This table collects rev-vdW-DF2 results for the formation energy and band gap of 10 crystals of space group C2/m. I performed the calculations with CP2K 2026.2. I list the mean atomic mass for reference. It follows from the chemical formula rather than from the calculations.

| crystal | formation energy (eV/atom) | mean atomic mass (u) | band gap (eV) |
|---|---|---|---|
| SiGe4SnN8 | -0.12 | 39 | 1.10 |
| Sc3InN4 | -1.58 | 38 | 1.00 |
| SiGe4PbN8 | 0.08 | 46 | 0.52 |
| Zr4Hf3SnS16 | -1.61 | 64 | 0.31 |
| Ge6Te2SeS3 | -0.29 | 72 | 0.19 |
| ZrTi2Te2Se4 | -1.09 | 84 | 0.00 |
| Zr2HfTaSe8 | -1.22 | 98 | 0.00 |
| TiPtSe4 | -0.69 | 93 | 0.00 |
| ZrPtSe4 | -0.79 | 100 | 0.00 |
| HfPtSe4 | -0.81 | 115 | 0.00 |

I find a mean band gap of 0.87 eV for the 3 crystals that contain nitrogen, and of 0.07 eV for all others. In general, the band gap is smaller where the mean atomic mass is higher, although the trend is not strict. An exception: SiGe4SnN8 has a higher mean atomic mass than Sc3InN4 (39 u against 38 u), yet its band gap of 1.10 eV is larger than the 1.00 eV of Sc3InN4.

Some of these crystals exist only on paper, and calculations like mine do not show whether all of them can be made.